### Calculated maximum atomic spin moment and gap between filled and empty levels of point defects in crystals that contain oxygen

What follows is a table of 16 point defects in crystals that contain oxygen. The maximum atomic spin moment and gap between filled and empty levels given for each were calculated in the unnamed plane-wave code with PBE0. The geometry of each crystal comes from an earlier relaxation with PBEsol, which is a different method from the one used here.

| crystal | crystal structure | defect | max. spin moment of an atom (μB) | gap between filled and empty levels (eV) |
|---|---|---|---|---|
| Sc2GaInO6 | R3 | Zn-doped, cell of 40 atoms | 0.1 | 0.0 |
| SbO2 | C2/c | Ge-doped, cell of 36 atoms | 0.1 | 2.7 |
| ZrSiO4 | Imm2 | 12.5% Sb, −1.5% biaxial strain in the (110) plane | 0.2 | 2.7 |
| Si2GeSnO8 | C2 | Sb-doped, cell of 48 atoms | 0.2 | 2.7 |
| YNbO4 | P2/c | H interstitial, cell of 25 atoms | 0.4 | 1.7 |
| MgTiGeO5 | Amm2 | Ag-doped, cell of 48 atoms | 0.5 | 2.8 |
| Ta3NbO10 | Amm2 | N-doped, cell of 28 atoms | 0.6 | 3.1 |
| CeSO | P3m1 | S vacancy (site 3 of 3), cell of 35 atoms | 0.6 | 0.0 |
| Al2O3 | C2/m | Al vacancy (6-fold site), cell of 29 atoms | 0.6 | 1.4 |
| CsNbWO6 | Imma | W vacancy, cell of 35 atoms | 0.8 | 1.1 |
| PbO2 | Pbcn | Pb vacancy, cell of 23 atoms | 0.9 | 1.3 |
| KLaRu2O6 | Amm2 | Sb-doped, cell of 30 atoms | 1.0 | 1.3 |
| ZnSiO3 | C2/m | O interstitial, cell of 31 atoms | 1.3 | 2.9 |
| Li2VAlO4 | Pmmn | Li vacancy, cell of 31 atoms | 1.3 | 0.0 |
| Li4Co3OF8 | Cm | Li vacancy (site 4 of 4), cell of 47 atoms | 2.8 | 1.7 |
| V2Mn2O7 | C2/m | F-doped, cell of 33 atoms | 4.0 | 1.3 |

In this set of crystals, knowing the gap between filled and empty levels tells us little about the maximum atomic spin moment. The two show no clear connection.